Formation energy, mean nearest-neighbour distance, density and maximum zone-centre phonon frequency without LO shift for crystals of space group R-3m that contain copper

Calculations with PBE in the unnamed plane-wave code gave the formation energy, mean nearest-neighbour distance, density and maximum zone-centre phonon frequency without LO shift shown here. The table contains 13 crystals of space group R-3m that contain copper.

```
crystal    formation energy (eV/atom)  mean nearest-neighbour distance (Å)  density (g/cm³)  max. phonon at Γ, no LO shift (cm⁻¹)
RbKCu2O3                        -0.76                                2.171             2.79                                   700
Al2CuB6                          0.05                                1.952             3.93                                   893
CoCuSi4                         -0.16                                2.329             4.72                                   356
CuAg3Cl4                        -0.39                                2.719             5.31                                   193
AlCu                            -0.12                                2.610             5.45                                   294
Al4CuIr                         -0.45                                2.530             6.02                                   307
InCuO2                          -1.11                                1.938             6.14                                   626
CuAg3Br4                        -0.31                                2.841             6.23                                   130
AlCuTe2                         -0.14                                2.825             6.31                                   254
CuAg3I4                         -0.20                                3.006             6.69                                   104
CuAg3O2                         -0.19                                1.965             6.74                                   617
In2Ni3Cu3                        0.01                                2.579             9.01                                   214
Ni3Cu3Sn2                       -0.05                                2.590             9.13                                   218
```

In most cases, the crystal with the higher maximum zone-centre phonon frequency without LO shift has the smaller mean nearest-neighbour distance. Some pairs break this pattern. Against the trend, the mean nearest-neighbour distance of AlCu is larger than that of In2Ni3Cu3, at 2.610 Å against 2.579 Å. This holds although the maximum zone-centre phonon frequency without LO shift of AlCu is higher, at 294 cm⁻¹ against 214 cm⁻¹. The mean maximum zone-centre phonon frequency without LO shift is 648 cm⁻¹ for the 3 crystals that contain oxygen. It is 296 cm⁻¹ for the remaining crystals.